We report the formation energy and minimum optical phonon frequency of 14 crystals of space group P-4m2. All values were computed with PBEsol in VASP.

| crystal | formation energy (eV/atom) | min. optical phonon at Γ (cm⁻¹) |
|---|---|---|
| SiGeSn2 | 0.09 | 57.99 |
| ZnPbTe2 | −0.18 | 33.03 |
| KInSe2 | −0.76 | 37.59 |
| NbVO4 | −2.47 | −150.46 |
| ZrSO | −2.09 | 40.81 |
| YTaS4 | −1.16 | −76.80 |
| ZrHfS4 | −1.38 | −58.82 |
| AlGa2In3As6 | −0.26 | 42.53 |
| Zr3HfS8 | −1.39 | −59.59 |
| HfGeO4 | −2.48 | −69.18 |
| TaVO4 | −2.54 | −114.91 |
| CdHg3Te4 | −0.20 | 19.46 |
| ZrHfSe4 | −1.07 | −48.17 |
| ZnHgO2 | −0.84 | 23.44 |

- SiGeSn2 has the highest minimum optical phonon frequency in the table, at 57.99 cm⁻¹. NbVO4 has the lowest, at −150.46 cm⁻¹.
- A higher minimum optical phonon frequency usually goes with a higher formation energy in this set.
- ZrSO and CdHg3Te4 form an exception. ZrSO leads in minimum optical phonon frequency, with 40.81 cm⁻¹ against 19.46 cm⁻¹. Its formation energy is lower nonetheless, with −2.09 eV/atom against −0.20 eV/atom.

The phonon frequencies are tabulated below. A negative value represents an imaginary mode. Such a mode means the structure is not stable in this form.